### Lattice parameter a and longitudinal speed of sound for a set of crystals with the Heusler structure that contain molybdenum

Below are calculated values of the lattice parameter a and longitudinal speed of sound for 9 crystals with the Heusler structure that contain molybdenum. The method is PBEsol, and the program is VASP 6.6.1.

```
crystal  a (Å)  longitudinal speed of sound (km/s)
Mn2MoSi  5.723                                 7.4
AlFe2Mo  5.781                                 6.5
AlRu2Mo  6.055                                 6.4
NbWMo2   6.332                                 5.9
RuWMo2   6.222                                 5.7
Ti2PtMo  6.210                                 5.6
V2WMo    6.088                                 5.6
TaNbMo2  6.390                                 5.5
TiTaMo2  6.329                                 5.0
```

Crystals with a larger lattice parameter a mostly have a lower longitudinal speed of sound. There are exceptions. Compare NbWMo2 with Ti2PtMo. The lattice parameter a is larger for NbWMo2 (6.332 Å) than for Ti2PtMo (6.210 Å). Still, the longitudinal speed of sound of NbWMo2 is higher, at 5.9 km/s against 5.6 km/s. The longitudinal speed of sound of Mn2MoSi is 7.4 km/s, the highest in the table. The longitudinal speed of sound of TiTaMo2 is 5.0 km/s, the lowest.